Calculated minimum optical phonon frequency and effective hole mass for crystals that contain cadmium

The minimum optical phonon frequency and effective hole mass given here for 6 crystals that contain cadmium were obtained by calculation, using PBEsol as implemented in VASP.

```
crystal    structure  min. optical phonon at Γ (cm⁻¹)  hole mass (mₑ)
MgCd2Te3        Imm2                               33             0.2
MnCdS2            Cm                               45             0.3
MgCd3SeS3        R3m                               49             0.4
NaCdHBr2        Pmmm                               50             0.8
CaMg2CdS4         Cm                               50             1.6
RbCdP         P4/nmm                               72             0.5
```

As a general tendency, the effective hole mass is larger where the minimum optical phonon frequency is higher. Compare RbCdP with CaMg2CdS4. Although RbCdP has the higher minimum optical phonon frequency (72 cm⁻¹, against 50 cm⁻¹ for CaMg2CdS4), its effective hole mass of 0.5 mₑ is smaller than the 1.6 mₑ of CaMg2CdS4. The 3 crystals that contain magnesium have a mean minimum optical phonon frequency of 44 cm⁻¹, and the others one of 56 cm⁻¹. The minimum optical phonon frequency ranges from 33 cm⁻¹ for MgCd2Te3 to 72 cm⁻¹ for RbCdP.

These results do not tell whether every crystal listed can actually be made. Some are known only from calculations.